### Summary of shear modulus, formation energy and mean nearest-neighbour distance for crystals of three elements

Calculated values of shear modulus, formation energy and mean nearest-neighbour distance are given below for 7 crystals of three elements. All calculations used PET-OMat-S and were run in UPET 0.3.1.

```
crystal	structure	shear modulus (GPa)	formation energy (eV/atom)	mean nearest-neighbour distance (Å)
ScVSi2	Pmn2_1	83.28	-0.5805	2.497
FeSiGe	Cmmm	80.40	-0.1374	2.459
Co2Ni3Si10	I4/mmm	49.91	-0.4086	2.315
TiMoN2	R-3m	95.06	-0.9810	2.126
HfVN2	P-3m1	133.99	-1.1509	2.181
Y2Sc3N5	C2/m	129.63	-1.8459	2.264
TiMoC	I4_1md	52.93	-0.4226	2.057
```

On the whole, crystals with a higher shear modulus have a lower formation energy. This does not hold for every pair. FeSiGe has the higher shear modulus (80.40 GPa against 49.91 GPa for Co2Ni3Si10), yet its formation energy is higher: −0.1374 eV/atom against −0.4086 eV/atom. The highest formation energy belongs to FeSiGe (−0.1374 eV/atom) and the lowest to Y2Sc3N5 (−1.8459 eV/atom). Averaged over the 3 crystals that contain nitrogen, the formation energy is −1.3259 eV/atom. For the others the mean is −0.3873 eV/atom.